**Table of volume per atom and minimum direct gap for crystals that contain bismuth**

The volume per atom and minimum direct gap listed here for 9 crystals that contain bismuth are calculated values (LDA, SIESTA).

| crystal | volume per atom (Å³) | minimum direct gap (eV) |
|---|---|---|
| NaBiF4 (R-3m) | 14.19 | 4.30 |
| BaBiClO2 (Cmcm) | 20.84 | 3.25 |
| Ba2TaBiO6 (R-3) | 15.29 | 2.50 |
| Sr2TaBiO6 (Pmm2) | 16.12 | 2.09 |
| KBiS2 (R-3m) | 26.03 | 1.65 |
| NaBiS2 (R-3m) | 22.96 | 1.49 |
| Ca2VBiO6 (I4/m) | 12.62 | 0.77 |
| LiBiO3 (R3c) | 11.44 | 0.74 |
| Pb4Bi2Te2S5 (R-3m) | 27.08 | 0.15 |

Here the minimum direct gap gives no clear indication of the volume per atom. Crystals that contain sulfur (3 in the table) average 1.10 eV in minimum direct gap, while the others average 2.27 eV. NaBiF4 has the largest minimum direct gap in the table (4.30 eV), and Pb4Bi2Te2S5 has the smallest minimum direct gap (0.15 eV).